Films that contain tantalum: density of states near the Fermi level and work function

Below, density of states near the Fermi level and work function for 7 films that contain tantalum. All of it was calculated in VASP 6.6.1 at the optB86b-vdW level. We used structures already relaxed with PBEsol and did not relax them again.

```
crystal	crystal structure	film	DOS within 0.2 eV of the Fermi level (states/eV per atom)	work function (eV)
TaNbWP3(10-10)	–	10 Å, W at the surface	0.64	4.774
TaNb2B6(11-20)	–	9 Å, Ta at the surface	0.28	4.961
TaN(11-20)	WC type	4.4 Å	1.08	4.394
Ti3Ta2(11-20)	–	7 Å, Ta at the surface	1.44	4.041
TaSiSn(0001)	–	9 Å, Sn at the surface	0.67	4.285
Ta2Nb3Rh5(101)	–	11 Å, Ta at the surface	0.67	4.671
TaSi2(0001)	–	9 Å, Si at the surface	0.74	4.355
```

On the whole, the crystals with a higher density of states near the Fermi level are the ones with a smaller work function. Take TaN(11-20) and TaSiSn(0001): the density of states near the Fermi level is higher for TaN(11-20) (1.08 states/eV per atom against 0.67 states/eV per atom), but the work function is larger (4.394 eV against 4.285 eV). Looking at density of states near the Fermi level, the range runs from 0.28 states/eV per atom for TaNb2B6(11-20) up to 1.44 states/eV per atom for Ti3Ta2(11-20).